## Calculated band gap, ionisation energy and electron affinity for films that contain sulfur

What you see in the table are the band gap, ionisation energy and electron affinity of 10 films that contain sulfur, calculated with vdW-DF-cx using SIESTA. These calculations use structures that were relaxed with a different method, PBEsol.

| crystal | crystal structure | film | band gap (eV) | ionisation energy (eV) | electron affinity (eV) |
|---|---|---|---|---|---|
| Y2SO2(11-20) | P-3m1 | 5.6 Å | 2.07 | 3.93 | 1.86 |
| Cs2RbKS6(010) | Cm | 15.3 Å | 1.46 | 4.13 | 2.67 |
| SnPbSeS(11-20) | R3m | 8.4 Å | 0.92 | 4.42 | 3.50 |
| MgS2(11-20) | R-3m | 9.8 Å | 1.09 | 4.89 | 3.80 |
| CdPbSeS(11-20) | R3m | 4.1 Å | 1.90 | 5.06 | 3.17 |
| Sc2S3(010) | C2/m | 5.5 Å | 1.44 | 5.10 | 3.66 |
| Zn3Hg2SeS4(010) | Imm2 | 7.9 Å | 1.22 | 5.38 | 4.16 |
| LiAlS2(11-20) | R3m | 7.5 Å | 2.49 | 6.03 | 3.54 |
| MgZn2CdS4(11-20) | R3m | 7.8 Å | 2.65 | 6.03 | 3.38 |
| GaInS3(10-10) | R32 | 3.7 Å | 1.88 | 6.14 | 4.26 |

As a rough pattern, crystals with a larger electron affinity also tend to have a higher ionisation energy, though not every pair follows it. One pair that breaks the pattern is MgS2(11-20) and MgZn2CdS4(11-20). The electron affinity of MgS2(11-20) is 3.80 eV and that of MgZn2CdS4(11-20) is 3.38 eV, yet the ionisation energy of MgS2(11-20), 4.89 eV, is lower than the 6.03 eV of MgZn2CdS4(11-20). The same thing happens with SnPbSeS(11-20) and CdPbSeS(11-20). SnPbSeS(11-20) has a larger electron affinity than CdPbSeS(11-20) (3.50 eV versus 3.17 eV), and still its ionisation energy is lower, 4.42 eV compared with 5.06 eV. SnPbSeS(11-20) and LiAlS2(11-20) have nearly the same electron affinity, 3.50 eV and 3.54 eV, but their ionisation energy differs clearly: 4.42 eV against 6.03 eV.